# Results for crystals of space group I4/mmm: mean nearest-neighbour distance and formation energy

This table lists the mean nearest-neighbour distance and formation energy of 11 crystals of space group I4/mmm, calculated with vdW-DF-C09 in SIESTA.

| crystal | mean nearest-neighbour distance (Å) | formation energy (eV/atom) |
|---|---|---|
| Ba2Sc2CuO6 | 2.05 | −2.73 |
| Sr2SnO4 | 2.15 | −2.65 |
| K2AgF4 | 2.27 | −2.38 |
| SrCo2P2 | 2.39 | −0.92 |
| LaNi2Ge2 | 2.55 | −0.69 |
| ZnGe4S5 | 2.55 | −0.59 |
| PdAs2 | 2.72 | −0.05 |
| NbAs2 | 2.77 | −0.40 |
| Mg5Te4S | 2.79 | −1.01 |
| Cd5Te4S | 2.85 | −0.31 |
| Li2Mg | 2.93 | −0.04 |

The formation energy ranges from −2.73 eV/atom for Ba2Sc2CuO6 up to −0.04 eV/atom for Li2Mg. Crystals with a higher formation energy tend to have a larger mean nearest-neighbour distance as well. Compare ZnGe4S5 with Mg5Te4S. Although the formation energy of ZnGe4S5 is higher (−0.59 eV/atom against −1.01 eV/atom), its mean nearest-neighbour distance is smaller, at 2.55 Å against 2.79 Å.